## Table of volume per atom and density for crystals that contain cobalt

The volume per atom and density of 14 crystals that contain cobalt are given below. These values come from calculations with PBEsol in VASP. Note on the mass column: it comes from the formula alone, not from the calculations.

| crystal | structure | volume per atom (Å³) | density (g/cm³) | mean atomic mass (u) |
|---|---|---|---|---|
| CoPtW2 | Pmm2 | 14.0 | 18.425 | 155.4 |
| Ti2AlCo2Ir | Amm2 | 13.1 | 9.130 | 72.1 |
| Co3Cu | R-3m | 10.6 | 9.413 | 60.1 |
| Al4Co3 | Cm | 12.7 | 5.328 | 40.7 |
| Co5RhW2 | Amm2 | 11.7 | 13.624 | 95.7 |
| Li4In2CoPd | R3m | 14.9 | 5.886 | 52.8 |
| Co3Cu3O8 | R-3m | 9.5 | 6.162 | 35.4 |
| Co2NiPd2 | R3m | 12.3 | 10.549 | 77.9 |
| CoCu3Pd4O8 | R-3m | 10.7 | 7.769 | 50.2 |
| Fe2CoNiB4 | Pm | 7.7 | 7.389 | 34.1 |
| Fe2Co3Pd3 | R-3m | 12.5 | 10.103 | 76.0 |
| YCoO3 | R-3c | 10.0 | 6.535 | 39.2 |
| CoCu3 | P4/mmm | 11.2 | 9.263 | 62.4 |
| CaZrMn2Co2 | Imm2 | 14.3 | 6.936 | 59.8 |

Of all the crystals, CoPtW2 has the highest density, with 18.425 g/cm³. At the other end stands Al4Co3, with 5.328 g/cm³. Compare any two crystals in the table. In most cases, the one with the higher mean atomic mass also has the higher density. An example against the trend is Li4In2CoPd compared with Fe2CoNiB4. With 52.8 u against 34.1 u, Li4In2CoPd has the higher mean atomic mass. Its density, however, is lower: 5.886 g/cm³ against 7.389 g/cm³. Here Li4In2CoPd has heavier atoms than Fe2CoNiB4. One might therefore expect Li4In2CoPd to be denser. But its atoms occupy 14.9 Å³ each, against 7.7 Å³ for Fe2CoNiB4. The extra volume more than offsets the extra mass. We find the same kind of exception for Ti2AlCo2Ir and Co3Cu. Here Ti2AlCo2Ir has the higher mean atomic mass, 72.1 u compared with 60.1 u. Its density should then follow the tendency. Instead, the density of Ti2AlCo2Ir is lower, at 9.130 g/cm³ compared with 9.413 g/cm³ for Co3Cu. Compare Ti2AlCo2Ir with Co3Cu. The atoms of Ti2AlCo2Ir are heavier, yet Ti2AlCo2Ir is the less dense crystal. Its volume per atom is 13.1 Å³, while that of Co3Cu is 10.6 Å³. Since density is mass over volume per atom, the larger volume explains the result.